**Point defects in crystals that contain silicon: calculated change in volume per atom and distance to the site's neighbours**

The table below lists the change in volume per atom and distance to the site's neighbours of 6 point defects in crystals that contain silicon, calculated with r2SCAN in VASP.

| crystal | crystal structure | defect | change in volume (%) | mean distance to neighbours (Å) |
|---|---|---|---|---|
| Si3Ge2 | C2/m | As-doped, cell of 30 atoms | -0.2 | 2.455 |
| Ir3Si | I4/mcm | 12.5% Ge | 0.5 | 2.561 |
| SiGe3Sn2 | P3m1 | Ga-doped, cell of 24 atoms | -2.2 | 2.441 |
| SiGe2Pb | Pmm2 | Ga-doped, cell of 32 atoms | -2.3 | 2.440 |
| Si2Ge2SnC | P3m1 | 12.5% Ga | 0.4 | 2.381 |
| Ba3Si4 | P4_2/mnm | Cs-doped, cell of 28 atoms | 1.6 | 3.567 |

Among these crystals, Cs-doped Ba3Si4 has the largest change in volume per atom, at 1.6 %, and Ga-doped SiGe2Pb the smallest, at -2.3 %. A crystal with a larger distance to the site's neighbours usually also has a larger change in volume per atom, with some exceptions. Ga-doped SiGe3Sn2 and Si2Ge2SnC with 12.5% Ga run against this tendency. Ga-doped SiGe3Sn2 has the larger distance to the site's neighbours of the two (2.441 Å and 2.381 Å), while its change in volume per atom is smaller (-2.2 % and 0.4 %). The change in volume per atom of As-doped Si3Ge2 is -0.2 % and that of Ga-doped SiGe2Pb is -2.3 %, a clear difference, even though their distance to the site's neighbours is nearly equal at 2.455 Å and 2.440 Å.